## Volume per atom and formation energy of crystals that contain zirconium, computed values

Listed here are 8 crystals that contain zirconium together with their volume per atom and formation energy, which were computed with PBEsol using Quantum ESPRESSO.

```
crystal              volume per atom (Å³)  formation energy (eV/atom)
Zr2Al (I4/mcm)                       20.4                     -0.3236
Zr4AuP (P4/mcc)                      19.1                     -0.7707
Zr6AlSiC4 (P-6m2)                    15.2                     -0.8617
Li5ZrAs2N (P4/mmm)                   14.9                     -0.7927
ZrHfCo4SiGe3 (Amm2)                  13.8                     -0.5946
Ca4ZrO6 (R-3c)                       13.5                     -3.0974
Zr4CN3 (Pmmm)                        12.0                     -1.7400
ZrGeO4 (P4/nbm)                      10.3                     -2.6341
```

At one end of the range stands Zr2Al, whose volume per atom of 20.4 Å³ is the largest in the table, and at the other end ZrGeO4, with 10.3 Å³. The volume per atom and the formation energy tend to rise together: where the volume per atom is larger, the formation energy is mostly higher too. Zr6AlSiC4 and ZrHfCo4SiGe3 go against this: Zr6AlSiC4 has the larger volume per atom of the two (15.2 Å³ against 13.8 Å³), yet its formation energy is lower (-0.8617 eV/atom against -0.5946 eV/atom).